Calculated mean nearest-neighbour distance and minimum direct gap of crystals that contain selenium

The 12 crystals that contain selenium in the following table are characterised by their mean nearest-neighbour distance and minimum direct gap, each value being the result of a calculation with r2SCAN+D3(BJ) in VASP.

| crystal | structure | mean nearest-neighbour distance (Å) | minimum direct gap (eV) |
|---|---|---|---|
| Zr4Se5S3 | Cm | 2.595 | 0.46 |
| Bi2Te2Se | R-3m | 3.052 | 0.52 |
| Bi2TeSe2 | C2/m | 2.928 | 0.58 |
| In2TeSe | Cm | 2.710 | 0.69 |
| Ga3In3Te2Se4 | Cm | 2.563 | 0.90 |
| ZrPtSe2S2 | Pm | 2.476 | 0.91 |
| W4Te3Se5 | Pm | 2.578 | 1.10 |
| W4Se5S3 | Pm | 2.458 | 1.45 |
| W2Se3S | P-3m1 | 2.490 | 1.59 |
| HfSnSe3S | P3m1 | 2.644 | 1.65 |
| HgSe | Pnma | 2.503 | 1.66 |
| Al6Se5S | Cm | 2.406 | 1.68 |

A tendency can be seen between the two properties, in that a larger mean nearest-neighbour distance usually comes with a smaller minimum direct gap. A departure from this tendency is seen for HfSnSe3S and ZrPtSe2S2. Of the two, HfSnSe3S has the larger mean nearest-neighbour distance, 2.644 Å compared with 2.476 Å, whereas its minimum direct gap, 1.65 eV, is larger than the 0.91 eV of ZrPtSe2S2. Of the crystals listed, Bi2Te2Se has the largest mean nearest-neighbour distance, 3.052 Å, and Al6Se5S the smallest, at 2.406 Å. A similar mean nearest-neighbour distance does not imply a similar minimum direct gap, as ZrPtSe2S2 and W2Se3S show: their mean nearest-neighbour distances of 2.476 Å and 2.490 Å nearly coincide, while their minimum direct gaps are 0.91 eV and 1.59 eV.